The table lists the density and volume per atom of 8 crystals that contain erbium, as calculated with PBE in VASP. The mean atomic mass follows from the composition and is therefore not a calculated result.

```
crystal           mean atomic mass (u)  density (g/cm³)  volume per atom (Å³)
ErH (NiAs type)                   84.1             9.22                 15.16
ErS (rock salt)                   99.7             7.65                 21.64
NaErBr4 (P4/mmm)                  85.0             4.76                 29.65
ErH4 (Pm-3m)                      34.3             4.19                 13.57
Ba4Er (R3m)                      143.3             4.13                 57.66
Ba4Er (Im-3m)                    143.3             3.71                 64.07
Ba4Er (P31m)                     143.3             3.10                 76.71
Ba4Er (P-62m)                    143.3             3.06                 77.81
```

Crystals with a higher density tend to have a smaller volume per atom. The tendency is not followed by ErS and ErH4. Although the density of ErS is higher (7.65 g/cm³ against 4.19 g/cm³), its volume per atom is larger than that of ErH4 (21.64 Å³ against 13.57 Å³). Although more volume per atom is taken up in ErS than in ErH4, ErS is the denser of the two. This is because its atoms are heavier on average, with a mean atomic mass of 99.7 u compared with 34.3 u. The mean density is 3.50 g/cm³ among the 4 crystals that contain barium and 6.46 g/cm³ among the others. Nearly equal density (4.19 g/cm³ for ErH4, 4.13 g/cm³ for Ba4Er (R3m)) does not imply similar volume per atom here, as the values of 13.57 Å³ and 57.66 Å³ show. Among the crystals listed, ErH has the highest density, at 9.22 g/cm³, and Ba4Er (P-62m) the lowest, at 3.06 g/cm³.